## Calculated change in volume per atom, distance to the site's neighbours, substitution energy and maximum gap near the Fermi level of point defects in crystals that contain nitrogen

For each of 18 point defects in crystals that contain nitrogen, the table shows the change in volume per atom, distance to the site's neighbours, substitution energy and maximum gap near the Fermi level. These figures were computed with PBEsol, using VASP 6.6.1.

```
crystal   crystal structure                      defect  change in volume (%)  mean distance to neighbours (Å)  substitution energy (eV)  max. gap near the Fermi level (eV)
MgSiN2               Pna2_1  Cu-doped, cell of 32 atoms                 −0.66                           2.0666                     3.711                                 3.2
Si3Ge3N8                 R3   B-doped, cell of 28 atoms                 −2.45                           1.6153                     2.739                                 3.1
KNa2BN2              I4/mmm  Pb-doped, cell of 30 atoms                  4.35                           2.6637                     2.782                                 1.3
Ge3Sn3N8                 R3   S-doped, cell of 28 atoms                  4.67                           2.3853                     1.880                                 0.3
PtN2                   Pa-3  Ir-doped, cell of 24 atoms                  0.23                           2.0535                     0.380                                 1.2
Al5InN6                  Cm  Ga-doped, cell of 24 atoms                  0.66                           1.9781                     1.702                                 2.4
GaAlN2               Pmn2_1  Sn-doped, cell of 32 atoms                  2.88                           2.1224                     3.273                                 2.3
AlGaB2N4                 Cm  Mg-doped, cell of 32 atoms                  0.43                           1.9382                     1.447                                 3.7
GaAl3N4               Pm-3m   O-doped, cell of 32 atoms                  1.88                           2.1203                    −0.314                                 1.7
GaN                wurtzite  Zr-doped, cell of 36 atoms                  3.00                           2.0577                     0.141                                 1.9
MoN2               P6_3/mmc  Nb-doped, cell of 24 atoms                  1.00                           2.1080                    −0.345                                 0.9
YAlN2                  R-3m  Zn-doped, cell of 28 atoms                 −2.53                           2.2914                     4.008                                 1.0
BN                 wurtzite   P-doped, cell of 48 atoms                  3.73                           1.7882                     6.676                                 4.3
Sc3AlN4                Cmmm   O-doped, cell of 32 atoms                 −0.29                           2.2395                    −2.982                                 0.3
Sc2InN3                Immm   O-doped, cell of 30 atoms                 −0.03                           2.3222                    −2.393                                 1.2
InAlN2                  R3m  Se-doped, cell of 28 atoms                  5.57                           2.4519                     2.786                                 0.6
ScAlN2                P-3m1  Ga-doped, cell of 48 atoms                  0.49                           2.1252                     2.326                                 0.2
Sc3InN4                R-3m  Ge-doped, cell of 32 atoms                 −1.97                           2.1335                     0.475                                 0.4
```

- As a rule here, the maximum gap near the Fermi level is smaller in crystals whose distance to the site's neighbours is larger.
- Not every crystal fits. Pb-doped KNa2BN2 has the larger distance to the site's neighbours (2.6637 Å, against 2.1252 Å for Ga-doped ScAlN2) but the larger maximum gap near the Fermi level (1.3 eV, against 0.2 eV).
- Sn-doped GaAlN2 and Ir-doped PtN2 also go against the tendency. Sn-doped GaAlN2 has the larger distance to the site's neighbours (2.1224 Å against 2.0535 Å), yet its maximum gap near the Fermi level is larger than that of Ir-doped PtN2: 2.3 eV against 1.2 eV.
- The 3 crystals that contain boron have a mean maximum gap near the Fermi level of 3.1 eV. For the others, the mean is 1.4 eV.

Defect energies are for neutral defects, with atoms exchanged with the pure elements.